### Computed volume per atom, transverse speed of sound and Young's modulus of selected crystals that contain copper

This table reports calculated volume per atom, transverse speed of sound and Young's modulus for 11 crystals that contain copper. The calculations used PBEsol in the unnamed code.

| crystal | volume per atom (Å³) | transverse speed of sound (km/s) | Young's modulus (GPa) |
|---|---|---|---|
| CuS (zinc blende) | 16.81 | 1.870 | 46.9 |
| InCuTe2 (I-42d) | 29.56 | 1.852 | 55.1 |
| InCuAu2 (I4/mmm) | 16.58 | 1.161 | 55.4 |
| Y2ScCuAg2O6 (C2) | 14.89 | 2.525 | 97.2 |
| ZrAlCuAg (P4mm) | 16.14 | 2.383 | 114.0 |
| AlCu2Pt (I-4m2) | 12.86 | 2.269 | 157.8 |
| AlCu6Rh (P-6m2) | 11.97 | 2.572 | 158.1 |
| Al3CoNiCu (Amm2) | 12.29 | 3.304 | 168.9 |
| Cu2PtRh (I4/mmm) | 12.93 | 2.193 | 179.3 |
| HfCuN2 (P3m1) | 11.50 | 2.761 | 198.8 |
| CuPt8 (I4/mmm) | 14.67 | 2.048 | 232.9 |

Across the table, Young's modulus and volume per atom tend to run in opposite directions: crystals with a higher Young's modulus mostly have a smaller volume per atom. Comparing CuPt8 with AlCu6Rh gives a counterexample. The Young's modulus of CuPt8 (232.9 GPa) exceeds that of AlCu6Rh (158.1 GPa), while the volume per atom of CuPt8 (14.67 Å³) is larger than that of AlCu6Rh (11.97 Å³). For InCuTe2 and InCuAu2, the Young's modulus is almost the same (55.1 GPa versus 55.4 GPa), whereas the volume per atom differs distinctly (29.56 Å³ versus 16.58 Å³). The mean Young's modulus is 190.0 GPa among the 3 crystals that contain platinum and 111.8 GPa among the remainder. Among the entries, the highest Young's modulus belongs to CuPt8, at 232.9 GPa, and the lowest to CuS, at 46.9 GPa.